Each row holds one of 9 crystals of space group I-4m2, with its minimum optical phonon frequency and density as calculated by PBEsol in Quantum ESPRESSO.

| crystal | min. optical phonon at Γ (cm⁻¹) | density (g/cm³) |
|---|---|---|
| HfTiO4 | -105 | 6.4 |
| In3SbP2 | 42 | 5.2 |
| MgZn2Te3 | 46 | 5.0 |
| Al2CuAsSe2 | 60 | 4.4 |
| Al2GaSbP2 | 71 | 3.7 |
| Al2BAs3 | 81 | 4.1 |
| Al2InP3 | 84 | 3.3 |
| Ti2SiGeO8 | 120 | 4.5 |
| ZrHfO4 | 127 | 6.6 |

ZrHfO4 has the highest density in the table, at 6.6 g/cm³, and Al2InP3 has the lowest, at 3.3 g/cm³. The density and the minimum optical phonon frequency show no clear relation in this table. The 4 crystals that contain aluminium have a mean density of 3.9 g/cm³. The others average 5.5 g/cm³. When the phonon table shows a negative frequency, the calculation has found an imaginary mode, so the structure is not stable in its present form. These results describe crystals that may or may not be made in practice, and some of them exist only on paper.